**Crystals that contain tin: band gap, volume per atom and density**

Using HSEsol in VASP 6.6.1, we calculated the band gap, volume per atom and density of 8 crystals that contain tin, and the results are listed below.

```
crystal           band gap (eV)  volume per atom (Å³)  density (g/cm³)
CdSnP2 (I-42d)             1.23                24.782            4.909
Cd2SnPbP4 (I-4)            0.67                25.434            5.506
Zn2GeSnAs4 (I-4)           0.95                23.362            5.524
ZnSnAs2 (I-42d)            0.77                24.629            5.629
Sn2PbTe3 (P-3m1)           0.36                31.738            7.215
Cu3Sn (Fm-3m)              0.00                13.907            9.234
Pd3Sn (Fm-3m)              0.00                15.598           11.657
Au3Sn (Fm-3m)              0.00                18.501           15.923
```

A larger band gap mostly comes with a lower density in this table, though not in every case. Counterexample: Zn2GeSnAs4, band gap 0.95 eV, density 5.524 g/cm³, against Cd2SnPbP4, band gap 0.67 eV, density 5.506 g/cm³. The band gap is larger for Zn2GeSnAs4, the density higher. At the top end of the density range sits Au3Sn with 15.923 g/cm³, and at the bottom end sits CdSnP2 with 4.909 g/cm³.